Elastic constant C33, transverse speed of sound and density of states near the Fermi level for crystals that contain vanadium

The table lists elastic constant C33, transverse speed of sound and density of states near the Fermi level for 17 crystals that contain vanadium, calculated with r2SCAN in the unnamed code.

<table>
<tr><th>crystal</th><th>C33 (GPa)</th><th>transverse speed of sound (km/s)</th><th>DOS within 0.2 eV of the Fermi level (states/eV per atom)</th></tr>
<tr><td>ZrVC2 (P4/mmm)</td><td>546.73</td><td>5.42</td><td>0.5</td></tr>
<tr><td>ZrTiVN3 (P3m1)</td><td>477.13</td><td>5.13</td><td>0.5</td></tr>
<tr><td>VO2 (rutile)</td><td>486.23</td><td>5.10</td><td>0.5</td></tr>
<tr><td>Nb2VCN2 (P-6m2)</td><td>825.82</td><td>5.08</td><td>0.4</td></tr>
<tr><td>VWSi4 (P4/mmm)</td><td>514.03</td><td>4.98</td><td>0.3</td></tr>
<tr><td>TiVMoC2 (R3m)</td><td>463.72</td><td>4.70</td><td>0.4</td></tr>
<tr><td>V2SiC (P4/mmm)</td><td>409.00</td><td>4.42</td><td>0.7</td></tr>
<tr><td>VW2N3 (P-6m2)</td><td>795.44</td><td>4.05</td><td>0.5</td></tr>
<tr><td>NbVCS (R3m)</td><td>324.64</td><td>3.82</td><td>0.6</td></tr>
<tr><td>TaVMoC2 (R3m)</td><td>465.93</td><td>3.77</td><td>0.6</td></tr>
<tr><td>NbVC (P3m1)</td><td>433.09</td><td>3.77</td><td>0.4</td></tr>
<tr><td>HfVWC2 (R3m)</td><td>489.77</td><td>3.61</td><td>0.3</td></tr>
<tr><td>TaVN (P3m1)</td><td>450.87</td><td>3.41</td><td>0.5</td></tr>
<tr><td>VWC (I-4m2)</td><td>243.07</td><td>3.27</td><td>0.7</td></tr>
<tr><td>V2Co (I4/mcm)</td><td>390.25</td><td>3.01</td><td>1.1</td></tr>
<tr><td>V7Cu (I4/mmm)</td><td>261.99</td><td>2.65</td><td>1.1</td></tr>
<tr><td>NbVMo (I4mm)</td><td>319.78</td><td>1.66</td><td>1.0</td></tr>
</table>

Elastic constant C33 ranges from 243.07 GPa for VWC to 825.82 GPa for Nb2VCN2. In most cases, the higher the elastic constant C33, the lower the density of states near the Fermi level.

Against the tendency: elastic constant C33 546.73 GPa for ZrVC2 and 463.72 GPa for TiVMoC2, density of states near the Fermi level 0.5 states/eV per atom and 0.4 states/eV per atom. The density of states near the Fermi level of ZrVC2 is thus higher despite its higher elastic constant C33. The mean elastic constant C33 is 637.32 GPa among the 4 crystals that contain nitrogen and 411.40 GPa among the others. The elastic constant C33 of NbVCS (324.64 GPa) is close to that of NbVMo (319.78 GPa). Their densities of states near the Fermi level differ clearly: 0.6 states/eV per atom against 1.0 states/eV per atom.